Each of the 9 ruthenium vacancies in crystals that contain ruthenium in the table has been treated with PET-OMAD-S in UPET, and the maximum shift of a host atom and outward shift of the neighbours given there are the results of these calculations.

| crystal | crystal structure | defect | max. shift of a host atom (Å) | mean outward shift of neighbours (Å) |
|---|---|---|---|---|
| PdRuSi4 | R-3m | Ru vacancy, cell of 23 atoms | 0.46 | -0.17 |
| NbRu3O8 | Cmmm | Ru vacancy (site 1 of 2), cell of 23 atoms | 0.25 | 0.16 |
| ZrRuAs | P-62m | Ru vacancy, cell of 26 atoms | 0.13 | 0.00 |
| NbAlRu2 | Heusler | Ru vacancy, cell of 31 atoms | 0.07 | -0.06 |
| Al6NiRh2Ru3 | Immm | Ru vacancy (14-fold site), cell of 23 atoms | 0.05 | -0.02 |
| RuMo | WC type | Ru vacancy, cell of 35 atoms | 0.05 | -0.01 |
| Ru3Re | P6_3/mmc | Ru vacancy, cell of 23 atoms | 0.05 | -0.02 |
| Ru3Mo | P6_3/mmc | Ru vacancy, cell of 23 atoms | 0.02 | -0.01 |
| Al4RhRu3 | Im-3m | Ru vacancy, cell of 31 atoms | 0.02 | 0.01 |

In this set, knowing the maximum shift of a host atom of a crystal says little about its outward shift of the neighbours.